Table of minimum optical phonon frequency, elastic constant C12, density and formation energy for crystals of space group P3m1

The following table holds the minimum optical phonon frequency, elastic constant C12, density and formation energy of 14 crystals of space group P3m1. The values come from calculations in UPET with PET-MAD-S 1.6+D3(BJ).

| crystal | min. optical phonon at Γ (cm⁻¹) | C12 (GPa) | density (g/cm³) | formation energy (eV/atom) |
|---|---|---|---|---|
| ZnHgBiI | 18 | 25.26 | 7.2 | −0.16 |
| Hf2Se3S | 19 | 24.72 | 7.1 | −1.63 |
| HfSnSe3S | 21 | 31.02 | 6.3 | −1.07 |
| ZrHf2Se3S3 | 20 | 22.43 | 6.0 | −1.73 |
| Zr2HfSe3S3 | 20 | 24.10 | 5.4 | −1.73 |
| Ga2In2Se3S | 20 | 25.80 | 5.1 | −0.67 |
| GaIn2SbP2 | 28 | 41.10 | 5.1 | −0.28 |
| SiSnSe3S | 27 | 49.75 | 5.1 | −0.40 |
| MgZnHgS3 | 19 | 51.90 | 4.8 | −0.99 |
| Mg2Cd4TeS5 | 26 | 45.49 | 4.3 | −1.03 |
| ZrHfTi2S8 | 20 | 27.07 | 4.1 | −1.72 |
| Zn2BrCl3 | 25 | 34.49 | 4.0 | −1.33 |
| YGaP2 | 35 | 41.13 | 3.6 | −0.73 |
| Al2PN | 91 | 69.26 | 2.8 | −0.86 |

Of all entries, Al2PN has the highest minimum optical phonon frequency (91 cm⁻¹) and ZnHgBiI the lowest minimum optical phonon frequency (18 cm⁻¹). Ordering the crystals by minimum optical phonon frequency shows that the density is generally lower where the minimum optical phonon frequency is higher.

HfSnSe3S and MgZnHgS3 depart from this tendency. The minimum optical phonon frequency of HfSnSe3S is higher (21 cm⁻¹ against 19 cm⁻¹), but its density is higher (6.3 g/cm³ against 4.8 g/cm³). The mean minimum optical phonon frequency is 51 cm⁻¹ among the 3 crystals that contain phosphorus and 21 cm⁻¹ among the others.